**Results for point defects in crystals that contain oxygen: change in volume per atom and gap between filled and empty levels**

For 11 point defects in crystals that contain oxygen, the change in volume per atom and gap between filled and empty levels were calculated with vdW-DF3-opt1, using Quantum ESPRESSO, and are collected in the following table.

| crystal | crystal structure | defect | change in volume (%) | gap between filled and empty levels (eV) |
|---|---|---|---|---|
| BaMoO4 | I4_1/a | W-doped, cell of 24 atoms | 0.1 | 4.051 |
| HfO2 | P4_2/nmc | Te-doped, cell of 48 atoms | 0.9 | 3.556 |
| PbO | P4/nmm | Ge-doped, cell of 32 atoms | -2.0 | 1.071 |
| In2O3 | R-3c | Bi-doped, cell of 40 atoms | 1.7 | 0.954 |
| Bi2SeO2 | I4/mmm | In-doped, cell of 25 atoms | -1.2 | 0.703 |
| InGaZnO4 | R3m | Ir-doped, cell of 49 atoms | -0.8 | 0.062 |
| MgO | rock salt | Y-doped, cell of 54 atoms | 4.1 | 0.000 |
| TiO2 | I4_1/amd | Sc-doped, cell of 30 atoms | 1.7 | 0.000 |
| GeO2 | P4_2/mnm | Ta-doped, cell of 48 atoms | 2.8 | 0.000 |
| PbO2 | rutile | 12.5% C | 4.5 | 0.000 |
| ZnGa2O4 | spinel | Bi-doped, cell of 28 atoms | 6.7 | 0.000 |

The change in volume per atom ranges from -2.0 % for Ge-doped PbO to 6.7 % for Bi-doped ZnGa2O4. Where the gap between filled and empty levels is larger, the change in volume per atom is mostly smaller. An exception is seen with Te-doped HfO2 and In-doped Bi2SeO2: Te-doped HfO2 has the larger gap between filled and empty levels (3.556 eV against 0.703 eV), yet its change in volume per atom (0.9 %) is larger than that of In-doped Bi2SeO2 (-1.2 %).